### A table of density of states near the Fermi level and net spin moment per atom for crystals that contain barium

The table gives calculated density of states near the Fermi level and net spin moment per atom for 10 crystals that contain barium. The calculations were done in SIESTA 5.4.2 at the LDA level. We did not relax the structures in this step. They had already been relaxed with r2SCAN.

| crystal | structure | DOS within 0.2 eV of the Fermi level (states/eV per atom) | net moment per atom (μB) |
|---|---|---|---|
| KBaTi2O6 | Fm-3m | 0.531 | 0.0 |
| Ba2TiVO6 | P4/mmm | 0.264 | 0.1 |
| BaSrZrVO6 | F-43m | 0.338 | 0.1 |
| BaSrHfVO6 | F-43m | 0.335 | 0.1 |
| BaNi3O4 | Cmmm | 0.829 | 0.2 |
| Ba2NbFeO6 | P4/mmm | 0.262 | 0.4 |
| Ba2TaFeO6 | P4/mmm | 0.245 | 0.4 |
| Ba2FeF6 | I4/mmm | 0.597 | 0.4 |
| BaHfFe2O6 | R32 | 0.538 | 0.7 |
| BaMn3O4 | Cmmm | 0.475 | 1.4 |

We looked for a link between the net spin moment per atom and the density of states near the Fermi level, but in this table there is no clear one. On average, the net spin moment per atom is 0.1 μB for the 3 crystals that contain vanadium and 0.5 μB for the rest. It is worth remembering that some of these crystals exist only on paper, and calculations of this kind do not show which ones can be made.